### Volume per atom and density for a set of crystals that contain caesium

The volume per atom and density of 14 crystals that contain caesium were obtained from PBE calculations run in the unnamed plane-wave code, and the results are tabulated here. No calculation was needed for the mean atomic mass, which followed from the formula.

```
crystal       structure  mean atomic mass (u)  volume per atom (Å³)  density (g/cm³)
CsTa             P4/mmm                   157                  31.5              8.3
Cs2Ta2AlPt       P4/mmm                   142                  32.4              7.3
CsCd2       cubic Laves                   119                  38.0              5.2
CsTi2         CdI2 type                    76                  27.2              4.6
Cs3Ru        Cu3Au type                   125                  45.2              4.6
CsLaGe             R-3m                   115                  45.8              4.2
CsV2              Pn-3m                    78                  31.4              4.1
CsI2             I4/mmm                   129                  53.7              4.0
Cs2Ga            P6/mmm                   112                  52.9              3.5
CsVH3          P6_3/mmc                    37                  18.6              3.3
CsBr2          fluorite                    98                  51.4              3.2
CsSi2          fluorite                    63                  35.5              2.9
CsSrMg6            Amm2                    46                  33.3              2.3
CsLi2             P-6m2                    49                  45.5              1.8
```

The highest density in the table, 8.3 g/cm³, was found for CsTa. The lowest, 1.8 g/cm³, was found for CsLi2. In most cases, a higher mean atomic mass went with a higher density. CsI2 and CsTi2 went against this. With a mean atomic mass of 129 u, CsI2 exceeded CsTi2, at 76 u, yet the density of CsI2 was 4.0 g/cm³ and thus lower than the 4.6 g/cm³ of CsTi2. The lower density of CsI2 came from the room its atoms took up, 53.7 Å³ per atom against 27.2 Å³ for CsTi2. This outweighed their higher mass. The values for Cs2Ga and CsV2 did not follow the tendency either. The mean atomic mass was 112 u for Cs2Ga and 78 u for CsV2, so it was higher for Cs2Ga, and yet the density of Cs2Ga, at 3.5 g/cm³, was lower than the 4.1 g/cm³ of CsV2. Cs2Ga was less dense than CsV2 despite its heavier atoms. Its volume per atom of 52.9 Å³, against 31.4 Å³ for CsV2, accounted for this.